Formation energy, density of states near the Fermi level, density and volume per atom of crystals of space group Cm, computed values

Listed here are 8 crystals of space group Cm together with their formation energy, density of states near the Fermi level, density and volume per atom, which were computed with PBE using CP2K.

| crystal | formation energy (eV/atom) | DOS within 0.2 eV of the Fermi level (states/eV per atom) | density (g/cm³) | volume per atom (Å³) |
|---|---|---|---|---|
| SiSnC | 0.45 | 0.2 | 4.66 | 18.8 |
| Ti2FeSeS3 | −1.08 | 0.6 | 4.84 | 16.0 |
| GeSn7 | 0.04 | 0.1 | 5.30 | 35.4 |
| VBiSe4 | −0.30 | 0.4 | 6.01 | 26.5 |
| AlB3Bi2As2 | 0.46 | 0.2 | 6.61 | 19.7 |
| TaWMo2P4 | −0.67 | 0.5 | 9.45 | 14.9 |
| WSiGe | −0.04 | 0.2 | 10.77 | 14.6 |
| Ta5WN3 | −0.86 | 0.5 | 15.85 | 13.2 |

Among the entries, AlB3Bi2As2 has the highest formation energy at 0.46 eV/atom, while Ti2FeSeS3 has the lowest, at −1.08 eV/atom. There is a general tendency for the density of states near the Fermi level to be lower in crystals whose formation energy is higher. This is not without exceptions. AlB3Bi2As2, whose formation energy of 0.46 eV/atom is higher than that of GeSn7 (0.04 eV/atom), has a density of states near the Fermi level of 0.2 states/eV per atom, which is higher than the 0.1 states/eV per atom of GeSn7.

The densities here are likely slightly too low, as PBE usually gives volumes slightly larger than measured.